For 15 crystals of three elements, the table gives the formation energy and volume per atom as we calculate them with vdW-DF-C09, using SIESTA. The mean atomic mass does not come from the calculations: it follows from the formula.

| crystal | structure | formation energy (eV/atom) | mean atomic mass (u) | volume per atom (Å³) |
|---|---|---|---|---|
| Nb7MoN8 | Pmmm | -1.340 | 53.6 | 10.55 |
| W2S5O | I4/mmm | -0.485 | 68.0 | 22.85 |
| Nb2SeS3 | P3m1 | -1.297 | 60.2 | 19.46 |
| Cu5SeS4 | R3m | -0.166 | 52.5 | 17.92 |
| Pb3Te2Se | P-3m1 | -0.468 | 159.3 | 32.35 |
| HgMo4Pb | C2/m | 0.365 | 131.9 | 17.34 |
| Ti3CrN4 | Pm-3m | -1.955 | 31.5 | 9.19 |
| HfV3N4 | Cmmm | -1.618 | 48.4 | 9.41 |
| ScSbS2 | C2/c | -1.393 | 57.7 | 23.43 |
| Sr2SiO4 | I4/mmm | -3.172 | 38.2 | 12.00 |
| Ni3Pt3Pb2 | P-4m2 | 0.063 | 147.0 | 15.45 |
| ZnNiPt2 | P4/mmm | -0.322 | 128.6 | 13.44 |
| Co2NiIr | Pmm2 | 0.021 | 92.2 | 11.54 |
| La2Mg3Cd5 | Amm2 | -0.159 | 91.3 | 25.10 |
| Mg10GaBi | C2 | -0.049 | 43.5 | 22.69 |

As a tendency, the table pairs a higher mean atomic mass with a higher formation energy. W2S5O and Mg10GaBi go against this tendency: W2S5O has the higher mean atomic mass (68.0 u against 43.5 u), yet its formation energy is lower, -0.485 eV/atom against -0.049 eV/atom.